Crystals of three elements, calculated formation energy and volume per atom

For 10 crystals of three elements, the formation energy and volume per atom were calculated with r2SCAN in the unnamed plane-wave code and are given in the table.

| crystal | formation energy (eV/atom) | volume per atom (Å³) |
|---|---|---|
| Sr3SeS2 (P-3m1) | -2.45 | 28.6 |
| SiGe2Sn (Pm) | 0.07 | 24.8 |
| ScSbS2 (C2/c) | -1.35 | 23.8 |
| Zr4Se5S3 (P1) | -1.57 | 22.5 |
| HfTi2Te3 (P-62c) | -0.72 | 22.1 |
| Mg6Se5S (C2/m) | -1.49 | 20.0 |
| In3Ag5O4 (P2) | -0.35 | 18.9 |
| TaNbO5 (Cmmm) | -2.82 | 18.8 |
| TiW2N3 (I4/mmm) | -0.58 | 10.2 |
| Ti4CN3 (Pmmm) | -1.75 | 9.6 |

Formation energy does not follow volume per atom in any clear way across these crystals. The 3 crystals that contain titanium have a mean volume per atom of 14.0 Å³, the others one of 22.5 Å³. Volume per atom ranges from 9.6 Å³ for Ti4CN3 to 28.6 Å³ for Sr3SeS2.